The maximum atomic spin moment, density of states near the Fermi level and defect formation energy of point defects in crystals that contain oxygen

The table below lists the maximum atomic spin moment, density of states near the Fermi level and defect formation energy of 6 point defects in crystals that contain oxygen, all calculated with PBEsol in the unnamed plane-wave code.

```
crystal    crystal structure                                               defect  max. spin moment of an atom (μB)  DOS within 0.4 eV of the Fermi level (states/eV per atom)  defect formation energy (eV)
LiNiP2O7                  C2                   Li-on-P antisite, cell of 33 atoms                              1.01                                                      0.292                           7.6
Mg6ZnCrO8             P4/mmm  O vacancy (next to 2 Cr and 4 Mg), cell of 31 atoms                              2.99                                                      0.070                           5.5
Ba2NbFeO6             P4/mmm           O vacancy (next to 2 Nb), cell of 29 atoms                              3.15                                                      0.279                           5.3
CrAg2O2                P-3m1                  Ag-on-Cr antisite, cell of 35 atoms                              2.02                                                      0.356                           5.2
HfTi2VO8                Cmm2            O vacancy (site 4 of 4), cell of 23 atoms                              1.20                                                      0.316                           3.7
TiVO4                P-42_1m                     H interstitial, cell of 25 atoms                              0.90                                                      0.377                          -0.3
```

There is a tendency, rather than a strict rule, for a higher defect formation energy to accompany a lower density of states near the Fermi level. Compare the Li-on-P antisite in LiNiP2O7 with the O vacancy in Mg6ZnCrO8. The defect formation energy is 7.6 eV for the Li-on-P antisite in LiNiP2O7 and 5.5 eV for the O vacancy in Mg6ZnCrO8, so the Li-on-P antisite in LiNiP2O7 has the higher defect formation energy, but its density of states near the Fermi level is higher: 0.292 states/eV per atom against 0.070 states/eV per atom. Of the crystals listed, the Li-on-P antisite in LiNiP2O7 has the highest defect formation energy (7.6 eV) and the H interstitial in TiVO4 the lowest (-0.3 eV). The energies below are for neutral defects, where atoms are exchanged with the pure elements.